# Crystals that contain aluminium: density, Fermi velocity and formation energy

Each row of the table is one of 18 crystals that contain aluminium. The columns give the density, Fermi velocity and formation energy. All entries were obtained with PBEsol in VASP.

<table>
<tr><th>crystal</th><th>structure</th><th>density (g/cm³)</th><th>mean Fermi velocity (×10⁵ m/s)</th><th>formation energy (eV/atom)</th></tr>
<tr><td>AlCoNi</td><td>P3m1</td><td>7.0</td><td>2.12</td><td>−0.1414</td></tr>
<tr><td>TiAlAgIr</td><td>F-43m</td><td>10.4</td><td>2.75</td><td>−0.5148</td></tr>
<tr><td>MnAl2Ru</td><td>P4/mmm</td><td>6.7</td><td>3.63</td><td>−0.4401</td></tr>
<tr><td>AlCoAg2</td><td>R-3m</td><td>8.4</td><td>3.57</td><td>0.2126</td></tr>
<tr><td>AlCo</td><td>P3m1</td><td>5.7</td><td>2.43</td><td>−0.0446</td></tr>
<tr><td>NbAl</td><td>P-3m1</td><td>5.9</td><td>4.03</td><td>−0.0144</td></tr>
<tr><td>Al2CuAu</td><td>P2/m</td><td>8.8</td><td>9.02</td><td>−0.2135</td></tr>
<tr><td>AlAuO2</td><td>P3m1</td><td>8.3</td><td>1.48</td><td>−1.3641</td></tr>
<tr><td>AlSbAs2</td><td>P-4m2</td><td>4.5</td><td>5.48</td><td>0.0789</td></tr>
<tr><td>AlAg2Sn</td><td>P-6m2</td><td>7.4</td><td>11.05</td><td>0.0507</td></tr>
<tr><td>AlRhMo</td><td>Pmmm</td><td>7.4</td><td>3.91</td><td>0.2262</td></tr>
<tr><td>AlMoN2</td><td>R-3m</td><td>7.0</td><td>6.22</td><td>−0.9301</td></tr>
<tr><td>MgAl3</td><td>Cmmm</td><td>2.5</td><td>9.97</td><td>0.0102</td></tr>
<tr><td>TaAlRu2</td><td>P4/mmm</td><td>11.8</td><td>4.84</td><td>−0.6500</td></tr>
<tr><td>Al2InPt</td><td>P-3m1</td><td>7.6</td><td>9.24</td><td>−0.4622</td></tr>
<tr><td>AlPt2Mo</td><td>Pmm2</td><td>14.5</td><td>3.62</td><td>−0.5360</td></tr>
<tr><td>AlNi</td><td>Cmcm</td><td>5.8</td><td>6.17</td><td>−0.4525</td></tr>
<tr><td>CaLiAlAg</td><td>F-43m</td><td>3.9</td><td>4.61</td><td>−0.1636</td></tr>
</table>

AlAg2Sn has the highest Fermi velocity of the table, 11.05 ×10⁵ m/s. AlAuO2 has the lowest, 1.48 ×10⁵ m/s. No clear tendency links the Fermi velocity to the density here. The Fermi velocity is almost equal for AlCoAg2 and AlPt2Mo, at 3.57 ×10⁵ m/s and 3.62 ×10⁵ m/s. The density is not. It is 8.4 g/cm³ for AlCoAg2 and 14.5 g/cm³ for AlPt2Mo. Taken together, the 3 crystals that contain cobalt average 2.71 ×10⁵ m/s in Fermi velocity. The remaining crystals average 5.73 ×10⁵ m/s.